Calculated gap between filled and empty levels, maximum atomic spin moment and distance to the site's neighbours of point defects in crystals that contain silicon

Using VASP 6.6.1, PBEsol calculations were carried out for 9 point defects in crystals that contain silicon. The table holds their calculated gap between filled and empty levels, maximum atomic spin moment and distance to the site's neighbours.

```json
[
  {"crystal": "Si2GeO6", "crystal structure": "C2", "defect": "25% B", "gap between filled and empty levels (eV)": 0.07, "max. spin moment of an atom (μB)": 0.220, "mean distance to neighbours (Å)": 1.4632},
  {"crystal": "ZrTiSi2O8", "crystal structure": "Pm", "defect": "12.5% N", "gap between filled and empty levels (eV)": 0.47, "max. spin moment of an atom (μB)": 0.528, "mean distance to neighbours (Å)": 1.7063},
  {"crystal": "Y2Si2O7", "crystal structure": "C2/m", "defect": "Al-doped, cell of 33 atoms", "gap between filled and empty levels (eV)": 0.04, "max. spin moment of an atom (μB)": 0.314, "mean distance to neighbours (Å)": 1.7528},
  {"crystal": "SiO2", "crystal structure": "P3_221", "defect": "16.7% Ga", "gap between filled and empty levels (eV)": 0.02, "max. spin moment of an atom (μB)": 0.178, "mean distance to neighbours (Å)": 1.8218},
  {"crystal": "KAlSiO4", "crystal structure": "P31c", "defect": "In-doped, cell of 42 atoms", "gap between filled and empty levels (eV)": 0.00, "max. spin moment of an atom (μB)": 0.127, "mean distance to neighbours (Å)": 2.0092},
  {"crystal": "Si7Ge5N16", "crystal structure": "P1", "defect": "Sb-doped, cell of 28 atoms", "gap between filled and empty levels (eV)": 0.06, "max. spin moment of an atom (μB)": 0.214, "mean distance to neighbours (Å)": 2.0637},
  {"crystal": "Mg2SiO4", "crystal structure": "Imma", "defect": "Cu-doped, cell of 28 atoms", "gap between filled and empty levels (eV)": 0.15, "max. spin moment of an atom (μB)": 0.603, "mean distance to neighbours (Å)": 2.0944},
  {"crystal": "TiSiC2", "crystal structure": "P3m1", "defect": "As-doped, cell of 36 atoms", "gap between filled and empty levels (eV)": 0.00, "max. spin moment of an atom (μB)": 0.101, "mean distance to neighbours (Å)": 2.4372},
  {"crystal": "Al2Fe3Si3", "crystal structure": "P-1", "defect": "Bi-doped, cell of 32 atoms", "gap between filled and empty levels (eV)": 0.00, "max. spin moment of an atom (μB)": 0.363, "mean distance to neighbours (Å)": 2.6728}
]
```

Crystals with a larger maximum atomic spin moment mostly had a larger gap between filled and empty levels as well. Bi-doped Al2Fe3Si3 (maximum atomic spin moment 0.363 μB, gap between filled and empty levels 0.00 eV) and Sb-doped Si7Ge5N16 (maximum atomic spin moment 0.214 μB, gap between filled and empty levels 0.06 eV) did not fit: the crystal with the larger maximum atomic spin moment had the smaller gap between filled and empty levels.